For 12 films with (110) faces, the table gives the ionisation energy and minimum direct gap, all calculated in GPAW at the HSE06@PBE level. These calculations start from structures that were relaxed with PBEsol beforehand.

```
crystal,crystal structure,film,ionisation energy (eV),minimum direct gap (eV)
CsF(110),rock salt,10.5 Å,6.815,6.20
NaBr(110),rock salt,12.6 Å,6.834,4.81
BN(110),zinc blende,8.9 Å,7.572,4.23
MgO(110),rock salt,6.0 Å,6.053,3.60
ZnS(110),zinc blende,11.4 Å,6.866,3.59
ZnCd2Te3(110),Cmc2_1,4.4 Å,6.115,3.20
SrSe(110),rock salt,19.7 Å,4.735,2.75
C(110),diamond,"16.4 Å, H-capped",3.525,2.69
GaAgTe2(110),I-42d,4.4 Å,6.022,2.64
ZnTe(110),zinc blende,19.3 Å,5.601,2.45
PbTe(110),rock salt,13.7 Å,4.925,1.18
Pb3TeSeS(110),I4mm,9.3 Å,4.588,1.12
```

The highest ionisation energy in the table belongs to BN(110), at 7.572 eV, and the lowest ionisation energy belongs to C(110), at 3.525 eV. There is a general tendency here: the minimum direct gap is mostly larger where the ionisation energy is higher. PbTe(110) doesn't follow this tendency: its ionisation energy is higher than that of C(110) (4.925 eV against 3.525 eV), yet its minimum direct gap is smaller (1.18 eV against 2.69 eV).